**A survey of crystals of space group Imm2 by calculated volume per atom and formation energy**

The table below collects the calculated volume per atom and formation energy of 9 crystals of space group Imm2, obtained with rev-vdW-DF2 in Quantum ESPRESSO 7.5. As for the mean atomic mass, it follows from the formula and involves no calculation.

| crystal | volume per atom (Å³) | mean atomic mass (u) | formation energy (eV/atom) |
|---|---|---|---|
| AlB3AsN3 | 11.87 | 22 | -0.699 |
| AlPd3Pb2Cl2 | 22.65 | 104 | -0.377 |
| AlPd3Pb2Br2 | 24.34 | 115 | -0.353 |
| WMo3Te2S6 | 20.11 | 77 | -0.789 |
| Ge3C2 | 14.11 | 48 | 0.680 |
| NbW3S8 | 18.23 | 75 | -1.022 |
| AlPd3Pb2I2 | 26.29 | 127 | -0.321 |
| B4P3N | 14.43 | 19 | -0.173 |
| TaW3Te8 | 25.93 | 146 | -0.087 |

Of the crystals listed, AlPd3Pb2I2 has the largest volume per atom, 26.29 Å³, and AlB3AsN3 the smallest, 11.87 Å³. A higher mean atomic mass is, for the most part, accompanied by a larger volume per atom. Against this tendency, AlB3AsN3 has a higher mean atomic mass than B4P3N (22 u against 19 u) but a smaller volume per atom (11.87 Å³ against 14.43 Å³). Going down the group in the series AlPd3Pb2Cl2 22.65 Å³, AlPd3Pb2Br2 24.34 Å³, AlPd3Pb2I2 26.29 Å³, the volume per atom increases throughout. Splitting the table, the 3 crystals that contain lead average 24.43 Å³ in volume per atom, and the rest 17.45 Å³.